This table gives calculated values of the change in volume per atom and density of states near the Fermi level for 13 point defects in crystals that contain tin. The calculations were carried out with r2SCAN in the unnamed code.

<table>
<tr><th>crystal</th><th>crystal structure</th><th>defect</th><th>change in volume (%)</th><th>DOS within 0.4 eV of the Fermi level (states/eV per atom)</th></tr>
<tr><td>Si5Sn</td><td>P-3m1</td><td>Al-doped, cell of 36 atoms</td><td>0.3</td><td>0.08</td></tr>
<tr><td>Si7Sn3</td><td>R3m</td><td>4.76% As</td><td>0.3</td><td>0.11</td></tr>
<tr><td>Si3Ge2Sn2C3</td><td>R3m</td><td>As-doped, cell of 40 atoms</td><td>-0.8</td><td>0.12</td></tr>
<tr><td>Cu5AuSn2</td><td>Amm2</td><td>12.5% Pb</td><td>1.0</td><td>0.26</td></tr>
<tr><td>InAg6Sn</td><td>P4/mmm</td><td>Cd-doped, cell of 32 atoms</td><td>-0.3</td><td>0.29</td></tr>
<tr><td>Au5Sn</td><td>R32</td><td>Sc-doped, cell of 24 atoms</td><td>-0.7</td><td>0.30</td></tr>
<tr><td>PtSn2</td><td>fluorite</td><td>Pb-doped, cell of 24 atoms</td><td>0.8</td><td>0.33</td></tr>
<tr><td>CuAuSn2</td><td>P312</td><td>16.7% Ag</td><td>1.7</td><td>0.34</td></tr>
<tr><td>NiCuAgSn</td><td>Pm</td><td>25% In</td><td>3.8</td><td>0.40</td></tr>
<tr><td>Ti2SnC</td><td>P6_3/mmc</td><td>Nb-doped, +1.6% biaxial strain in the (0001) plane, cell of 32 atoms</td><td>0.2</td><td>0.49</td></tr>
<tr><td>Sn</td><td>I4/mmm</td><td>12.5% Pb</td><td>2.3</td><td>0.53</td></tr>
<tr><td>ZrHfSn</td><td>P-62m</td><td>Na-doped, cell of 27 atoms</td><td>0.3</td><td>0.62</td></tr>
<tr><td>Ti5Sn3</td><td>P6_3/mcm</td><td>Al-doped, cell of 32 atoms</td><td>-0.9</td><td>0.81</td></tr>
</table>

For the crystals listed, the change in volume per atom and the density of states near the Fermi level appear to vary independently of each other. If the table is divided into the 3 crystals that contain silicon and the others, the mean density of states near the Fermi level of the two groups is 0.10 states/eV per atom and 0.44 states/eV per atom respectively.